The table lists the substitution energy, maximum gap near the Fermi level and maximum atomic spin moment of 11 tellurium-doped crystals, calculated with PBEsol in GPAW 26.7.0.

```
crystal	crystal structure	defect	substitution energy (eV)	max. gap near the Fermi level (eV)	max. spin moment of an atom (μB)
Cs2LiInCl4	P4mm	Te-doped, cell of 32 atoms	3.836	2.3	0.3
CsCl	rock salt	Te-doped, cell of 32 atoms	3.785	3.3	0.3
Cs2BrCl	P4/mmm	Te-doped, +1.2% biaxial strain in the (001) plane, cell of 32 atoms	3.365	3.3	0.3
CsBr	CsCl type	Te-doped, cell of 32 atoms	3.364	3.3	0.3
Cs2IBr	I4/mmm	Te-doped, −0.8% biaxial strain in the (001) plane, cell of 32 atoms	3.150	3.0	0.3
KNaI2	R-3m	Te-doped, cell of 28 atoms	2.800	2.7	0.3
Cs2ReCl6	Fm-3m	Te-doped, cell of 36 atoms	2.526	0.5	2.1
CsAgBr2	Cmcm	Te-doped, cell of 32 atoms	1.726	1.5	0.2
LiCrPBr	P3m1	Te-doped, cell of 36 atoms	1.390	0.3	2.7
CsICl2	R-3m	Te-doped, cell of 32 atoms	1.215	1.3	0.3
MnSe	R-3m	Te-doped, cell of 28 atoms	0.780	0.3	4.0
```

Crystals with a higher substitution energy tend to have a larger maximum gap near the Fermi level as well. A departure from this pattern appears for Te-doped Cs2LiInCl4 and Te-doped CsBr. The substitution energy is higher for Te-doped Cs2LiInCl4 (3.836 eV) than for Te-doped CsBr (3.364 eV), yet the maximum gap near the Fermi level is smaller for Te-doped Cs2LiInCl4 (2.3 eV) than for Te-doped CsBr (3.3 eV).

Only neutral defects are treated. The energies assume that atoms are exchanged with the pure elements.